Point defects in crystals that contain oxygen: gap between filled and empty levels and maximum atomic spin moment

For 11 point defects in crystals that contain oxygen, the gap between filled and empty levels and maximum atomic spin moment below were calculated with PBEsol in GPAW 26.7.0. Before these calculations, each structure was relaxed with r2SCAN.

```
crystal   crystal structure                        defect  gap between filled and empty levels (eV)  max. spin moment of an atom (μB)
Li3TaO4               I-43m  Li vacancy, cell of 31 atoms                                      0.00                              0.08
CdSnO3                  R-3    In-doped, cell of 40 atoms                                      0.00                              0.06
Ge2N2O               Cmc2_1    In-doped, cell of 40 atoms                                      0.00                              0.10
Y2O3                  P-3m1                      11.1% As                                      0.00                              0.21
MgWO4                  P2/c    Nb-doped, cell of 24 atoms                                      0.08                              0.23
SiO2               P4_12_12    Cd-doped, cell of 24 atoms                                      0.14                              0.29
MoPO5                  P4/n                         10% N                                      0.23                              0.73
AlCuO2                 R-3m    Au-doped, cell of 28 atoms                                      0.39                              0.76
SnSiO4                 Cmmm                         25% N                                      0.51                              0.32
Y2TaNbO8                 C2                       6.25% P                                      0.53                              0.26
GeSn3O8                Immm     N-doped, cell of 24 atoms                                      0.68                              0.30
```

The maximum atomic spin moment tends to be larger where the gap between filled and empty levels is larger. Y2TaNbO8 with 6.25% P runs against this: its gap between filled and empty levels is larger than that of MoPO5 with 10% N (0.53 eV against 0.23 eV), but its maximum atomic spin moment is smaller (0.26 μB against 0.73 μB). Another pair runs against the tendency: N-doped GeSn3O8 has the larger gap between filled and empty levels (0.68 eV, against 0.39 eV for Au-doped AlCuO2) but the smaller maximum atomic spin moment (0.30 μB, against 0.76 μB). Averaged over the 3 crystals that contain tin, the gap between filled and empty levels is 0.40 eV. The remaining crystals average 0.17 eV.